Shear modulus, mean nearest-neighbour distance and transverse speed of sound of crystals that contain gallium

The table collects PBEsol+D3 results from GPAW for the shear modulus, mean nearest-neighbour distance and transverse speed of sound of 7 crystals that contain gallium. The mean atomic mass is fixed by the formula and needs no calculation.

| crystal | structure | shear modulus (GPa) | mean nearest-neighbour distance (Å) | mean atomic mass (u) | transverse speed of sound (km/s) |
|---|---|---|---|---|---|
| GaAs | zinc blende | 41.9 | 2.45 | 72.3 | 2.81 |
| GaIn3P4 | P-43m | 35.1 | 2.44 | 67.3 | 2.73 |
| GaInP2 | P-4m2 | 39.2 | 2.42 | 61.6 | 2.93 |
| Ga2AsP | P-4m2 | 45.8 | 2.39 | 61.3 | 3.11 |
| Ga3InP4 | P-43m | 44.0 | 2.39 | 56.0 | 3.18 |
| GaP | zinc blende | 50.2 | 2.36 | 50.3 | 3.49 |
| GaB3N4 | P-43m | 228.4 | 1.65 | 19.8 | 7.08 |

The shear modulus mostly increases along with the transverse speed of sound: a higher transverse speed of sound usually comes with a higher shear modulus. GaInP2 departs from this trend: its transverse speed of sound is higher than that of GaAs (2.93 km/s against 2.81 km/s), yet its shear modulus is lower (39.2 GPa against 41.9 GPa). Of all crystals listed, GaB3N4 shows the highest shear modulus, at 228.4 GPa, while GaIn3P4 shows the lowest, at 35.1 GPa.